# Computed mean nearest-neighbour distance and density of selected crystals of four elements

Calculations with revPBE in SIESTA were carried out for 6 crystals of four elements, and the resulting mean nearest-neighbour distance and density are collected below. The column of mean atomic mass is derived from the chemical formula alone.

| crystal | structure | mean atomic mass (u) | mean nearest-neighbour distance (Å) | density (g/cm³) |
|---|---|---|---|---|
| HfSiSnO6 | P2 | 47 | 1.786 | 3.764 |
| CaMg2Ni3H9 | P-3m1 | 18 | 1.846 | 3.745 |
| TiTaCN | R3m | 64 | 2.180 | 9.899 |
| Ba2TiSnO6 | Fm-3m | 54 | 2.205 | 6.279 |
| Sr2ZnPdSi6 | Cm | 52 | 2.653 | 4.364 |
| Hg3TeSeS | P3m1 | 140 | 2.705 | 7.220 |

The mean atomic mass and the mean nearest-neighbour distance tend to rise together, with a higher mean atomic mass usually accompanied by a larger mean nearest-neighbour distance. The tendency does not hold for TiTaCN compared with Sr2ZnPdSi6. With mean atomic mass values of 64 u and 52 u, their mean nearest-neighbour distances are 2.180 Å and 2.653 Å, so the mean nearest-neighbour distance of TiTaCN is smaller. Of the crystals listed, Hg3TeSeS has the largest mean nearest-neighbour distance, at 2.705 Å, and HfSiSnO6 the smallest, at 1.786 Å.

Some of the crystals considered exist only on paper. Calculations of this kind do not settle whether all of them can be made.